What follows is a table of 9 crystals that contain carbon with their volume per atom and density. None of the values is measured. All were calculated at the PBEsol level using ABINIT.

```
crystal      structure  volume per atom (Å³)  density (g/cm³)
Y3GaC            Pm-3m                  22.2             5.21
ZrC        zinc blende                  16.1             5.34
TiTa2SiC2         I4mm                  13.4             9.55
TaNb2C3          P-6m2                  12.9             8.63
W2C               Pbcn                  12.3            17.03
ZrTiC2          P4/mmm                  11.4             5.93
TaNbC2          P4/nmm                  11.0            11.26
Nb2CN            P-6m2                  10.7             8.21
SiC          rock salt                   8.2             4.07
```

Between the volume per atom and the density there is no clear relation in this table. It is worth writing down the relation used throughout. The density is the mean atomic mass divided by the volume per atom, and with u and Å³ as units, multiplying by 1.6605 yields g/cm³. The largest volume per atom in the table belongs to Y3GaC, at 22.2 Å³, and the smallest to SiC, at 8.2 Å³.